The table below lists the density, elastic constant C12, elastic constant C13 and Young's modulus of 12 crystals that contain tungsten, all calculated at the PET-MAD-S 1.6 level with UPET.

```
crystal           density (g/cm³)  C12 (GPa)  C13 (GPa)  Young's modulus (GPa)
TaAl2WN4 (P3m1)             8.639      159.5        124                  309.2
AlWN2 (R-3m)               10.908      197.5        157                  575.8
RuWC2 (P3m1)               10.452      211.7        241                   48.5
Zr3W3Sb2 (R32)             11.733      107.8        106                  182.6
HfWSiC (R3m)               11.909      115.0        150                  235.1
AlWC2 (P3m1)                7.776      159.8        161                  123.8
Ru11W (R32)                13.083      177.3        142                  356.0
AlW2N (P6_3/mmc)           13.497      203.5        108                  374.5
WS3 (P6/mmm)                4.291       44.6         35                  102.9
W2MoN3 (P3m1)              11.816      132.4        255                  181.0
WMo2S9 (P-3m1)              3.626       72.6         95                   86.7
AlWBi (I4mm)               12.443      106.5         70                  198.1
```

The elastic constant C13 ranges from 35 GPa for WS3 to 255 GPa for W2MoN3. Taken as a whole, the table shows the elastic constant C13 increasing with the elastic constant C12, albeit not in every case. Compare AlW2N with W2MoN3: the elastic constant C12 is higher for AlW2N (203.5 GPa, against 132.4 GPa), whereas the elastic constant C13 is lower (108 GPa, against 255 GPa). Those crystals that contain carbon, 3 in number, average 184 GPa in elastic constant C13, whereas the rest average 121 GPa.